# Crystals that contain gallium: shear modulus and volume per atom

The table below lists shear modulus and volume per atom for 10 crystals that contain gallium, calculated with PBE in the unnamed plane-wave code.

```
crystal,structure,shear modulus (GPa),volume per atom (Å³)
GaIn2Sb2N,P3m1,19.6,26.970
Ga3InS6,R3,23.1,19.751
GaIn2SbAs2,Imm2,26.6,29.650
La3Mg3GaTl2,P-6,31.9,27.842
Al2GaAs3,Cmc2_1,39.1,23.561
YGaIn2N4,Cm,45.0,15.529
GaIn3Cd2O8,R-3m,46.8,13.771
ScGa2N3,P6_3mc,68.6,12.713
Ti2AlGa,Pmmm,70.3,15.975
Al3GaO6,Cm,91.0,10.023
```

The volume per atom is largest for GaIn2SbAs2, with 29.650 Å³, and smallest for Al3GaO6, with 10.023 Å³. Crystals with a higher shear modulus tend to have a smaller volume per atom, though not in every case. The tendency does not hold for GaIn2SbAs2 and GaIn2Sb2N. Although GaIn2SbAs2 has the higher shear modulus, 26.6 GPa compared with 19.6 GPa, its volume per atom of 29.650 Å³ is larger than the 26.970 Å³ of GaIn2Sb2N.